# Defect formation energy and gap between filled and empty levels of point defects in crystals that contain tin

The table below lists the defect formation energy and gap between filled and empty levels of 13 point defects in crystals that contain tin, which we calculate with r2SCAN in GPAW.

```
crystal     crystal structure                                                defect  defect formation energy (eV)  gap between filled and empty levels (eV)
Si3Ge2SnN8                 Pm            Ge vacancy (site 2 of 2), cell of 27 atoms                          8.95                                     0.069
Si11Sn                     Cm           Si vacancy (site 9 of 11), cell of 35 atoms                          3.74                                     0.000
ZrSn2S6                     –                   Sn vacancy, sheet, cell of 26 atoms                          3.54                                     1.208
Si3Sn                     R3m                          Sn vacancy, cell of 27 atoms                          3.49                                     0.000
Si5SnN8                    Pm             N vacancy (site 4 of 8), cell of 27 atoms                          3.21                                     0.000
Ge2SnTe2Se               P3m1            Te vacancy (6-fold site), cell of 23 atoms                          1.89                                     0.362
SnSeS                    Imma                           S vacancy, cell of 23 atoms                          1.74                                     0.246
GeSn2Te2Se               P3m1                     Se interstitial, cell of 25 atoms                          1.35                                     0.287
Si4Ge5Sn3                P3m1  Sn vacancy (next to 3 Ge and 1 Si), cell of 35 atoms                          0.92                                     0.000
Si3GeSn2N8                 Pm                      H interstitial, cell of 29 atoms                          0.57                                     0.310
PbSnS2                   Pmmm     Sn-on-Pb antisite (site 1 of 2), cell of 24 atoms                          0.57                                     0.000
MgSnN2                    R3m                   Mg-on-Sn antisite, cell of 28 atoms                          0.31                                     0.148
Si7GeSn2                 Imm2     Ge-on-Si antisite (site 4 of 7), cell of 30 atoms                          0.00                                     0.075
```

At the top of the range for defect formation energy stands the Ge vacancy in Si3Ge2SnN8 with 8.95 eV. At the bottom stands the Ge-on-Si antisite in Si7GeSn2 with 0.00 eV. The gap between filled and empty levels does not follow the defect formation energy in any clear way here. The Sn vacancy in ZrSn2S6 and the Sn vacancy in Si3Sn show that a similar defect formation energy (3.54 eV and 3.49 eV) can go with clearly different gaps between filled and empty levels (1.208 eV and 0.000 eV). Defect energies on this page are for neutral defects, with atoms exchanged with the pure elements.